## Band gaps of crystals that contain bromine

Using AM05 in Quantum ESPRESSO 7.5, we calculated the band gaps of 7 crystals that contain bromine, and the results are listed below. The structures used here had been relaxed beforehand with a different method, r2SCAN. For mean atomic mass, the formula is all that is needed, so this column is not a calculated property.

| crystal | mean atomic mass (u) | band gap (eV) |
|---|---|---|
| K4Br2O (I4/mmm) | 47 | 1.11 |
| Cs2SnPbBrCl5 (I4mm) | 85 | 1.27 |
| Cs2SnPbBr2Cl4 (I4/mmm) | 89 | 1.07 |
| Cs2SnPbBr4Cl2 (I4/mmm) | 98 | 1.04 |
| Cs2SnPbBr6 (P4/mmm) | 107 | 0.91 |
| Cs2SnPbBr6 (Fm-3m) | 107 | 1.02 |
| Cs2SnPbBr6 (I4/mmm) | 107 | 1.00 |

Of all entries, Cs2SnPbBrCl5 has the largest band gap at 1.27 eV, and Cs2SnPbBr6 (P4/mmm) has the smallest band gap at 0.91 eV. Crystals with a larger band gap tend to have a lower mean atomic mass, though there are exceptions. Exceptions exist. For Cs2SnPbBrCl5, the band gap is 1.27 eV and the mean atomic mass 85 u, for K4Br2O they are 1.11 eV and 47 u, so the band gap of Cs2SnPbBrCl5 is larger while its mean atomic mass is higher. A mean band gap of 1.13 eV applies to the 3 crystals that contain chlorine, against 1.01 eV for all other entries.

Whether every one of these crystals can be synthesised is not something these calculations answer, and a few are purely hypothetical.